## Formation energies across crystals of space group Imm2

Here are formation energies for 16 crystals of space group Imm2. None of these are measured. They were calculated with PBE in VASP. The mean atomic mass is not a calculated result. It follows from the formula. Calculations of this kind leave one question open: can all these crystals be made? Some exist only on paper.

| crystal | formation energy (eV/atom) | mean atomic mass (u) |
|---|---|---|
| Hf4Ti4In15Co7 | -0.08 | 101 |
| In2B3PN4 | 0.04 | 35 |
| ZrNb2Mo2N5 | -0.80 | 54 |
| CdSn4Se4S | -0.44 | 94 |
| HoNi9Mo3 | -0.16 | 75 |
| Ga2In3Sb3As2 | -0.16 | 100 |
| Sn5Se2S3 | -0.41 | 85 |
| Cr5FeAs3 | -0.05 | 60 |
| Ge3Sn3Pb4 | 0.18 | 140 |
| AlIn3P2N2 | -0.10 | 58 |
| Al2CoPt | -0.76 | 77 |
| Al4In4Bi3As5 | -0.15 | 98 |
| RhRu3 | 0.01 | 102 |
| DyVCr11 | 0.18 | 60 |
| Ti8Al15Co7 | -0.55 | 40 |
| TaVAsP | -0.64 | 84 |

There is no clear link between mean atomic mass and formation energy in these data.